For 9 point defects in crystals that contain oxygen we compute the substitution energy, change in volume per atom, maximum atomic spin moment and gap between filled and empty levels with r2SCAN+D3(BJ)-ATM, using the unnamed plane-wave code, and collect the results in the table below.

\begin{tabular}{lrrrrrr}
\hline
crystal & crystal structure & defect & substitution energy (eV) & change in volume (\%) & max. spin moment of an atom (μB) & gap between filled and empty levels (eV) \\
\hline
KNbO3 & Amm2 & Ru-doped, cell of 40 atoms & 7.0 & -1.373 & 1.559 & 1.3 \\
ZrO2 & P4\_2/nmc & Ru-doped, cell of 48 atoms & 9.1 & 0.602 & 1.262 & 0.8 \\
MgWO4 & P2/c & Cu-doped, cell of 24 atoms & 5.4 & -0.188 & 0.723 & 0.5 \\
Ca2Ta2O7 & Fd-3m & P-doped, cell of 44 atoms & 8.5 & 3.114 & 0.453 & 0.5 \\
MgO & I4/mmm & P-doped, +0.8\% biaxial strain in the (001) plane, cell of 54 atoms & 10.0 & 2.102 & 0.325 & 0.0 \\
Ca2SnO4 & Pbam & Cd-doped, cell of 28 atoms & 5.3 & 0.972 & 0.292 & 0.1 \\
In2Si2O7 & Fd-3m & Ga-doped, cell of 44 atoms & 4.7 & 2.063 & 0.104 & 0.0 \\
Sr2ZnMoO6 & I4/m & Ta-doped, cell of 40 atoms & -1.4 & 0.298 & 0.091 & 0.0 \\
YTaO4 & P2/c & Ca-doped, cell of 24 atoms & 4.5 & 0.620 & 0.073 & 0.0 \\
\hline
\end{tabular}

Crystals with a higher substitution energy mostly have a larger maximum atomic spin moment as well. Compare P-doped MgO with Ru-doped KNbO3. The substitution energy of P-doped MgO is higher (10.0 eV against 7.0 eV), while its maximum atomic spin moment is smaller (0.325 μB against 1.559 μB). For the substitution energy, P-doped MgO marks the upper end of the table at 10.0 eV, and Ta-doped Sr2ZnMoO6 marks the lower end at -1.4 eV.

Throughout, the defects are neutral, and the pure elements serve as the reference for the atoms that are exchanged.